## Data for crystals of 5 elements: formation energy and Young's modulus

I used the unnamed code with r2SCAN+D3(BJ) to calculate the formation energy and Young's modulus of 13 crystals of 5 elements. The table collects the results.

```
crystal,structure,formation energy (eV/atom),Young's modulus (GPa)
HgH4C3I2N,P-1,-0.23,11
ZrHfTiGeO8,P2,-3.11,151
CuH12C4Br2N20,P4nc,-0.04,14
HgH4C3NCl2,P-1,-0.32,16
Hg3BiSbS2Cl8,Cm,-0.90,30
Zn2Hg2TeSe2S,R3m,-0.44,51
HgH4C3Br2N,P-1,-0.28,13
HgH4C3NF2,P-1,-0.52,24
BaSrZn2S2O2,Amm2,-2.10,107
TiSn2TeSeS4,Cm,-0.73,47
BaSrHfTiO6,Pmm2,-3.57,249
PH2SeC8F3,P-1,-0.30,17
CuH12C4N20F2,P4nc,-0.14,43
```

In most pairs of crystals, the one with the higher formation energy has the lower Young's modulus. One deviation concerns CuH12C4N20F2 and HgH4C3NCl2: with -0.14 eV/atom against -0.32 eV/atom, CuH12C4N20F2 has the higher formation energy, yet its Young's modulus, 43 GPa, is higher than the 16 GPa of HgH4C3NCl2. I split the table into the 3 crystals that contain oxygen and the others. The mean Young's modulus is 169 GPa for the first group and 27 GPa for the second.